### Calculated density of states near the Fermi level, mean nearest-neighbour distance and surface energy for films that contain iridium

This entry records density of states near the Fermi level, mean nearest-neighbour distance and surface energy for 12 films that contain iridium. None of the values are measured: each comes from a PBEsol calculation in Quantum ESPRESSO 7.5.

| crystal | crystal structure | film | DOS within 0.2 eV of the Fermi level (states/eV per atom) | mean nearest-neighbour distance (Å) | surface energy (J/m²) |
|---|---|---|---|---|---|
| Al5Ni2IrRu2(110) | P4mm | 4.2 Å | 0.965 | 2.495 | 2.31 |
| IrO2(100) | rutile | 6.7 Å | 0.777 | 1.947 | 2.24 |
| IrRu(11-20) | R-3m | 9.4 Å | 1.203 | 2.600 | 3.42 |
| PtIr3(0001) | P6_3/mmc | 4.5 Å | 1.316 | 2.649 | 2.18 |
| Zr2Ir(101) | I4/mcm | 4.3 Å | 1.197 | 2.569 | 1.91 |
| IrS2(001) | Pa-3 | 8.5 Å | 0.456 | 2.285 | 0.74 |
| IrTe2(010) | C2/m | 8.0 Å | 0.477 | 2.558 | 1.12 |
| PtIrSiGe(100) | Pmn2_1 | 5.4 Å | 0.419 | 2.384 | 1.89 |
| Rh2IrSn(100) | I4/mmm | 4.0 Å | 1.153 | 2.562 | 1.88 |
| NiIrSi2(100) | Pmn2_1 | 6.9 Å | 0.548 | 2.289 | 2.31 |
| TiIrO4(010) | P2_1/c | 4.6 Å | 0.814 | 1.844 | 1.50 |
| CaHfZnIr(110) | F-43m | 4.7 Å | 1.123 | 2.662 | 0.84 |

For density of states near the Fermi level, the extremes are PtIr3(0001) at 1.316 states/eV per atom and PtIrSiGe(100) at 0.419 states/eV per atom, the former being the highest and the latter the lowest in the set. By and large, the mean nearest-neighbour distance rises with the density of states near the Fermi level. Crystals whose density of states near the Fermi level is higher tend to have a mean nearest-neighbour distance that is larger. TiIrO4(010) goes against this: its density of states near the Fermi level is higher than that of PtIrSiGe(100) (0.814 states/eV per atom against 0.419 states/eV per atom), yet its mean nearest-neighbour distance is smaller (1.844 Å against 2.384 Å).